For 12 crystals of space group I4mm, the table gives Young's modulus, Poisson's ratio and bulk modulus. Everything in it was computed with PET-OMat-S in UPET 0.3.1.

| crystal | Young's modulus (GPa) | Poisson's ratio | bulk modulus (GPa) |
|---|---|---|---|
| CsRbTi4P2C2 | 38 | 0.366 | 47.0 |
| LaRhSn3 | 58 | 0.370 | 74.1 |
| Ni6SiTe2 | 116 | 0.335 | 117.5 |
| InFeMo | 156 | 0.304 | 132.6 |
| Al2NiAgRu | 177 | 0.291 | 141.8 |
| FeCoNi | 154 | 0.351 | 171.3 |
| CoW2Si3Ge3 | 190 | 0.319 | 174.7 |
| NbVWSi6 | 309 | 0.211 | 178.2 |
| VWSi | 223 | 0.328 | 215.9 |
| WMoN2 | 287 | 0.290 | 227.0 |
| NiRhRu | 332 | 0.271 | 241.5 |
| Ti7C3N4 | 424 | 0.224 | 255.8 |

There is a general tendency for the Poisson's ratio to be lower where the Young's modulus is higher, with some exceptions. VWSi and InFeMo go against it. The Young's modulus of VWSi is higher than that of InFeMo (223 GPa and 156 GPa), but the Poisson's ratio of VWSi is higher: 0.328 compared with 0.304. LaRhSn3 has the highest Poisson's ratio in the table (0.370), and NbVWSi6 has the lowest Poisson's ratio (0.211).